This table covers 19 films with (010) faces. Its columns show the ionisation energy, electron affinity, surface energy and minimum direct gap. Each value is the result of a calculation with PBEsol, done in SIESTA.

```
crystal         crystal structure    film  ionisation energy (eV)  electron affinity (eV)  surface energy (J/m²)  minimum direct gap (eV)
CaCl2(010)                   Pnnm  16.0 Å                     7.6                    2.40                  0.314                     5.28
ZrTiO4(010)                    Pc   5.0 Å                     7.5                    4.25                  0.927                     3.25
LaTaO4(010)                  C2/c  17.1 Å                     6.6                    2.97                  1.286                     3.66
Na2SO4(010)                  Fddd   9.8 Å                     6.4                    1.83                  0.514                     4.55
Ge2SiN4(010)               P2_1/m   7.6 Å                     5.8                    4.88                  2.351                     0.90
PtGeO3(010)                    Cc  11.7 Å                     5.7                    5.38                  1.459                     0.34
Zn2NCl(010)                Pna2_1   3.6 Å                     5.7                    3.36                  0.996                     2.60
MgZn3O4(010)                   Cm   8.1 Å                     5.7                    3.80                  1.368                     1.87
B4PN3(010)                     Cm   5.2 Å                     5.6                    4.27                  1.106                     1.44
Al5InP6(010)                   Cm  11.7 Å                     5.6                    4.43                  1.023                     1.53
Al3InAs4(010)                  Cm   4.1 Å                     5.5                    3.55                  0.624                     2.05
MgGeN2(010)                Pna2_1  16.6 Å                     5.3                    3.03                  1.878                     2.32
Cu2GeSe3(010)                  Cc  11.7 Å                     5.0                    4.77                  0.449                     0.30
BaHfAg2O4(010)               C2/m   6.8 Å                     4.7                    2.48                  0.483                     2.22
Ge3SnTe4(010)                  Cm   6.3 Å                     4.7                    4.28                  0.482                     0.62
Ge3Te2S(010)                   Cm   4.0 Å                     4.6                    3.88                  0.312                     0.87
Ti2N2O(010)                Cmc2_1   9.0 Å                     4.5                    2.35                  1.470                     2.22
Ge2SnTe3(010)                  Cm   8.5 Å                     4.5                    3.93                  0.344                     0.58
ZrS2(010)                  P2_1/c   9.5 Å                     4.0                    3.27                  1.092                     1.02
```

The surface energy ranges from 0.312 J/m² for Ge3Te2S(010) up to 2.351 J/m² for Ge2SiN4(010). In this set, the surface energy does not track the ionisation energy. The two seem unrelated.